### Computed Fermi velocity and density of states near the Fermi level of crystals that contain silicon

Below are Fermi velocity and density of states near the Fermi level for 8 crystals that contain silicon. Every value comes from MS2 calculations done in GPAW. Structures were relaxed beforehand with r2SCAN.

| crystal | structure | mean Fermi velocity (×10⁵ m/s) | DOS within 0.2 eV of the Fermi level (states/eV per atom) |
|---|---|---|---|
| SiGe | NiAs type | 11.266 | 0.36 |
| TiWSi2 | Pmm2 | 6.156 | 0.38 |
| HfSi | Cmmm | 5.148 | 0.45 |
| TiSi | Cmmm | 4.764 | 0.54 |
| TiSi | NiAs type | 5.162 | 0.55 |
| TaWSi2 | R-3m | 4.619 | 0.73 |
| TaMoSiC | R3m | 3.859 | 0.78 |
| TaMoSi2 | R-3m | 3.757 | 0.88 |

Looking down the density of states near the Fermi level column, the values run from 0.36 states/eV per atom for SiGe to 0.88 states/eV per atom for TaMoSi2. There is a general tendency for a higher density of states near the Fermi level to come with a lower Fermi velocity. Compared with HfSi, TiSi (NiAs type) has a higher density of states near the Fermi level, 0.55 states/eV per atom against 0.45 states/eV per atom, and nevertheless a higher Fermi velocity, 5.162 ×10⁵ m/s against 5.148 ×10⁵ m/s. Among the 3 crystals that contain tantalum, the mean density of states near the Fermi level comes to 0.80 states/eV per atom, while the others have a mean of 0.46 states/eV per atom.